This table gives calculated values of the mean nearest-neighbour distance, density and minimum direct gap for 14 crystals that contain tellurium. The calculations used PBE as implemented in VASP 6.6.1.

```
crystal         structure  mean nearest-neighbour distance (Å)  density (g/cm³)  minimum direct gap (eV)
Na2Te        antifluorite                               3.1702              2.9                      2.0
Mg5Te2SeS2          I-4m2                               2.5985              3.1                      1.9
Mg2Zn3Te4Se           R3m                               2.6607              4.6                      0.6
Sr2TeO               R-3m                               2.8883              5.0                      1.1
NaCuTe             P4/nmm                               2.8782              5.1                      0.6
WMo2TeO12            I4mm                               1.8637              5.1                      1.1
Cd8Te3Se2S3            Pm                               2.6590              5.2                      0.4
Cd5Te3Se2           I-4m2                               2.7812              5.5                      0.4
GeSnTeSe               P1                               2.7505              5.6                      0.2
In2Sb2Te5Se            Cm                               2.8737              5.9                      0.5
Ga2HgTe4              I-4                               2.7038              6.0                      0.6
GeSn2Te3            P-3m1                               3.1153              6.2                      0.1
ZnPb4Te3S2             Cm                               2.8643              6.8                      1.3
MgPb2Te2Se           I4mm                               2.9675              6.9                      0.9
```

The mean nearest-neighbour distance ranges from 1.8637 Å for WMo2TeO12 to 3.1702 Å for Na2Te. The mean nearest-neighbour distance does not follow the density in any clear way for these crystals. The density does not settle the mean nearest-neighbour distance, as WMo2TeO12 and Cd8Te3Se2S3 show. Their density is close (5.1 g/cm³ against 5.2 g/cm³), while their mean nearest-neighbour distance is 1.8637 Å against 2.6590 Å.